### Point defects in crystals that contain magnesium: calculated maximum gap near the Fermi level, maximum atomic spin moment and change in volume per atom

This entry collects maximum gap near the Fermi level, maximum atomic spin moment and change in volume per atom for 8 point defects in crystals that contain magnesium. The values come from r2SCAN calculations carried out in VASP.

```
crystal	crystal structure	defect	max. gap near the Fermi level (eV)	max. spin moment of an atom (μB)	change in volume (%)
CaMgC2O6	R-3	B-doped, cell of 40 atoms	5.35	0.268	0.615
Mg2OsH6	Fm-3m	Na-doped, cell of 72 atoms	3.59	0.201	1.366
MgMnO3	R-3	Sn-doped, cell of 40 atoms	1.85	3.395	2.794
MgF2	P3_121	16.7% O	3.27	0.748	3.587
Mg7ZnO8	Cmmm	7.14% Au	1.31	0.515	3.608
RbMgBO3	P6_3/mmc	Si-doped, cell of 36 atoms	2.15	0.236	3.729
MgZnW2O8	P2	Cl-doped, cell of 24 atoms	2.45	0.778	5.876
MgTiO3	R-3	8.33% P	1.14	0.378	9.456
```

The change in volume per atom and the maximum gap near the Fermi level tend to move in opposite directions across the table. Cl-doped MgZnW2O8 and Sn-doped MgMnO3 run against this trend. The maximum gap near the Fermi level of Cl-doped MgZnW2O8 is larger (2.45 eV versus 1.85 eV), while its change in volume per atom is larger (5.876 % versus 2.794 %). MgTiO3 with 8.33% P has the largest change in volume per atom in the table, at 9.456 %, while B-doped CaMgC2O6 has the smallest, at 0.615 %.